**Calculated band gap and formation energy for crystals that contain beryllium**

For 6 crystals that contain beryllium, the band gap and formation energy were calculated with PBE+D3 using VASP 6.6.1, and the results are collected in the table below.

| crystal | structure | band gap (eV) | formation energy (eV/atom) |
|---|---|---|---|
| KBe2BO3F2 | R32 | 6.214 | −2.89 |
| KBe2BO3F2 | R-3c | 6.210 | −2.89 |
| ZnBe3SeS3 | R3m | 1.500 | −0.92 |
| Be3Cd3Se5S | P3m1 | 0.962 | −0.61 |
| Be3CdSeS3 | R3m | 0.857 | −0.81 |
| CaBe2AsP | C2/m | 0.558 | −0.70 |

The formation energy and the band gap broadly move in opposite directions: entries whose formation energy is higher mostly have a band gap that is smaller. An exception is Be3Cd3Se5S compared with Be3CdSeS3: although the formation energy of Be3Cd3Se5S is higher (−0.61 eV/atom against −0.81 eV/atom), its band gap is larger (0.962 eV against 0.857 eV). It should be borne in mind that some of these crystals exist only on paper, as calculations such as these cannot establish whether each can be made.